This table collects our PBEsol results for the outward shift of the neighbours and maximum shift of a host atom of 6 zirconium vacancies in crystals that contain oxygen. We run all calculations in VASP 6.6.1.

```
crystal    crystal structure                                                               defect  mean outward shift of neighbours (Å)  max. shift of a host atom (Å)
Ba2ZrTiO6              Fm-3m                                         Zr vacancy, cell of 39 atoms                                 0.104                          0.143
ZrHfO4                 P-4m2                                         Zr vacancy, cell of 47 atoms                                 0.081                          0.182
ZrHfTeO3                   –                                  Zr vacancy, sheet, cell of 23 atoms                                 0.133                          0.239
Zr3HfO8                I-42m                           Zr vacancy (8-fold site), cell of 23 atoms                                 0.127                          0.284
ZrGeO4                I4_1/a                                         Zr vacancy, cell of 23 atoms                                 0.206                          0.484
ZrTiO4                 I-4m2  Zr vacancy, −1% biaxial strain in the (001) plane, cell of 29 atoms                                 0.162                          0.524
```

Crystals with a larger maximum shift of a host atom mostly have a larger outward shift of the neighbours as well. The tendency does not hold for the Zr vacancy in ZrHfO4 and the Zr vacancy in Ba2ZrTiO6. Although the Zr vacancy in ZrHfO4 has the larger maximum shift of a host atom of the two, 0.182 Å against 0.143 Å, its outward shift of the neighbours of 0.081 Å is smaller than the 0.104 Å of the Zr vacancy in Ba2ZrTiO6.